# Computed minimum direct gaps of crystals that contain tantalum

For 14 crystals that contain tantalum we calculated the minimum direct gaps with revTPSS in VASP, and the results are gathered in the table below. The crystal structures used here had been relaxed beforehand with PBE. Unlike the other columns, the mean atomic mass comes straight from the formula rather than from the calculations.

| crystal | structure | mean atomic mass (u) | minimum direct gap (eV) |
|---|---|---|---|
| La2YTaO7 | Cmmm | 59.97 | 3.4 |
| TaBiO4 | P-4m2 | 75.65 | 1.4 |
| YTaO4 | C2/m | 55.64 | 4.4 |
| LuTaN2F2 | P-4m2 | 70.32 | 2.5 |
| TaNO | P2_1/c | 70.32 | 2.1 |
| YTaO4 | C2/c | 55.64 | 4.3 |
| LiTaO3 | R-3c | 47.18 | 3.3 |
| Sc3TaO7 | C222_1 | 38.89 | 3.6 |
| Ta2O5 | Cmmm | 63.13 | 2.8 |
| TaAlO4 | P-4m2 | 45.32 | 3.0 |
| Ta2O5 | Pbam | 63.13 | 3.0 |
| LiTaNbHO6 | R3 | 37.78 | 3.8 |
| La2ScTaO7 | Cmmm | 55.97 | 2.9 |
| TaAlO4 | I4_1/a | 45.32 | 3.6 |

Looking at the minimum direct gap, the values span from 1.4 eV for TaBiO4 to 4.4 eV for YTaO4 (C2/m). The mean atomic mass and the minimum direct gap broadly move in opposite directions here, with a higher mean atomic mass typically paired with a smaller minimum direct gap. YTaO4 (C2/m) and Sc3TaO7 break the pattern: YTaO4 (C2/m) has the higher mean atomic mass of the two (55.64 u versus 38.89 u), and still its minimum direct gap (4.4 eV) is larger than that of Sc3TaO7 (3.6 eV). For the 3 crystals that contain yttrium, the minimum direct gap averages 4.0 eV, whereas the other crystals come to 2.9 eV on average. YTaO4 (C2/m) and La2ScTaO7 match closely in mean atomic mass (55.64 u versus 55.97 u) but are well apart in minimum direct gap, where YTaO4 (C2/m) has 4.4 eV and La2ScTaO7 has 2.9 eV.

Whether all of these crystals can be made is not something these calculations can answer, and some of them exist only on paper.